Using GPAW and PBEsol, I worked out the maximum atomic spin moment and work function of 8 films that contain tin. The results are gathered in the table.

| crystal | crystal structure | film | max. spin moment of an atom (μB) | work function (eV) |
|---|---|---|---|---|
| MnNi2Sn(110) | Heusler | 4.2 Å | 3.6 | 4.461 |
| CrSn2(0001) | P6_222 | 7.4 Å | 3.1 | 4.202 |
| MnSn2(101) | I4/mcm | 4.1 Å | 2.8 | 4.317 |
| MnAl2ReSn2(001) | P-4m2 | 18.3 Å | 2.7 | 4.611 |
| FeSn(10-11) | – | 8 Å, Sn at the surface | 2.3 | 4.530 |
| MnAl2FeSn2(001) | P-4m2 | 12.0 Å | 2.1 | 4.569 |
| FeSn2(101) | I4/mcm | 6.1 Å | 2.0 | 4.250 |
| Ti6SnPb(0001) | – | 10 Å, Sn at the surface | 0.4 | 4.308 |

MnAl2ReSn2(001) has the largest work function here (4.611 eV), while CrSn2(0001) sits at the other end with 4.202 eV. I looked for a link between the maximum atomic spin moment and the work function in these crystals and did not find a clear one.